### Band gap and effective electron mass of crystals that contain niobium

Here are 6 crystals that contain niobium with their band gap and effective electron mass. The values come from revPBE calculations run in SIESTA. Structures: relaxed earlier with PBE, then used as they were. No calculation is behind the mean atomic mass. It is read off the formula.

| crystal | structure | band gap (eV) | mean atomic mass (u) | electron mass (mₑ) |
|---|---|---|---|---|
| Li2NbCr3O8 | R-3m | 0.459 | 28 | 0.96 |
| TaNbV2O10 | Pm | 1.490 | 38 | 2.15 |
| Li2TaNbO6 | R-3 | 2.722 | 38 | 0.62 |
| NaLiTaNbO6 | R3 | 3.193 | 40 | 1.39 |
| NaLiNb2O6 | R3 | 3.199 | 31 | 1.55 |
| YNbO4 | Imm2 | 3.793 | 41 | 1.16 |

There is no clear trend linking effective electron mass to band gap among these crystals. TaNbV2O10 has the largest effective electron mass in the table at 2.15 mₑ, and Li2TaNbO6 the smallest at 0.62 mₑ.

Keep in mind that some of these crystals exist only on paper. Calculations of this kind don't show which ones can be made.